Calculated minimum optical phonon frequency and lattice parameter a of crystals of space group P3_221

For 6 crystals of space group P3_221, the minimum optical phonon frequency and lattice parameter a given here were obtained from PET-OMAD-S calculations carried out with UPET 0.3.1.

```
crystal,min. optical phonon at Γ (cm⁻¹),a (Å)
S,123,4.292
Se,114,4.022
Te,81,4.343
SiS2,64,5.681
TiO2,32,5.700
HgTe,17,4.506
```

At one end of the range stands TiO2, whose lattice parameter a of 5.700 Å is the largest in the table, and at the other end Se, with 4.022 Å. The lattice parameter a and the minimum optical phonon frequency tend to move in opposite directions: where the lattice parameter a is larger, the minimum optical phonon frequency is mostly lower. The tendency does not hold for every pair. S has the larger lattice parameter a (4.292 Å against 4.022 Å for Se), yet its minimum optical phonon frequency of 123 cm⁻¹ is higher than that of Se, at 114 cm⁻¹.